The table lists the mean nearest-neighbour distance and formation energy of 12 crystals of space group Immm, calculated with PBEsol in the unnamed plane-wave code.

```
crystal    mean nearest-neighbour distance (Å)  formation energy (eV/atom)
Hf3TiO8                                 2.0098                       -3.39
Zr4TiO10                                2.1415                       -3.34
HfNb3O8                                 2.0325                       -2.77
ZrTiGe2O8                               1.9303                       -2.47
TiIr2WO8                                1.9533                       -1.71
Ir3SiO8                                 1.8586                       -1.28
Hf2Ta3C5                                2.2319                       -0.84
Al2Se3                                  2.5089                       -0.72
Li9BiSb2                                2.8155                       -0.63
Y3Ga8                                   2.6194                       -0.59
Ge3Se2S                                 2.7170                       -0.25
InBi                                    3.1007                        0.01
```

The mean nearest-neighbour distance ranges from 1.8586 Å for Ir3SiO8 to 3.1007 Å for InBi. The mean nearest-neighbour distance and the formation energy tend to rise together. Compare Zr4TiO10 with Ir3SiO8: the mean nearest-neighbour distance is 2.1415 Å and 1.8586 Å respectively, so Zr4TiO10 has the larger mean nearest-neighbour distance, yet its formation energy is lower (-3.34 eV/atom against -1.28 eV/atom).